### Mean nearest-neighbour distance, effective electron mass and minimum direct gap in crystals of four elements from calculations

This table lists the mean nearest-neighbour distance, effective electron mass and minimum direct gap of 14 crystals of four elements. The values were calculated with PBEsol in the unnamed plane-wave code.

| crystal | structure | mean nearest-neighbour distance (Å) | electron mass (mₑ) | minimum direct gap (eV) |
|---|---|---|---|---|
| GaInAsP | Pmm2 | 2.472 | 0.03 | 0.26 |
| AlIn4As3P2 | I-4m2 | 2.537 | 0.03 | 0.37 |
| Mg2ZrHfO6 | P4/mmm | 2.194 | 0.24 | 1.06 |
| BeAl2SiP4 | I-42m | 2.244 | 0.35 | 1.17 |
| Ti2GeSnO8 | Immm | 1.927 | 0.57 | 1.54 |
| CuSeCN | P6_3mc | 1.507 | 0.47 | 1.80 |
| AlGaP2S8 | C2 | 2.088 | 0.75 | 2.20 |
| TiSnPb2O6 | Amm2 | 2.041 | 0.36 | 2.21 |
| Ba3HfSn2O9 | P-3m1 | 2.233 | 0.29 | 2.90 |
| Sr2ZrSnO6 | Amm2 | 2.179 | 0.32 | 2.98 |
| ZrHfGe2O8 | C222 | 1.930 | 0.55 | 3.06 |
| Na2Al2SeS3 | C2 | 2.399 | 0.26 | 3.23 |
| BaSrZr2O6 | Imm2 | 2.188 | 0.66 | 3.60 |
| Li2ScGaO4 | C2/m | 2.040 | 0.47 | 3.88 |

The mean nearest-neighbour distance ranges from 1.507 Å for CuSeCN to 2.537 Å for AlIn4As3P2. In most cases, a larger effective electron mass goes with a smaller mean nearest-neighbour distance. The trend does not hold for AlGaP2S8 and CuSeCN. AlGaP2S8 has an effective electron mass of 0.75 mₑ, while CuSeCN has 0.47 mₑ. However, AlGaP2S8 has a mean nearest-neighbour distance of 2.088 Å, which is larger than the 1.507 Å of CuSeCN.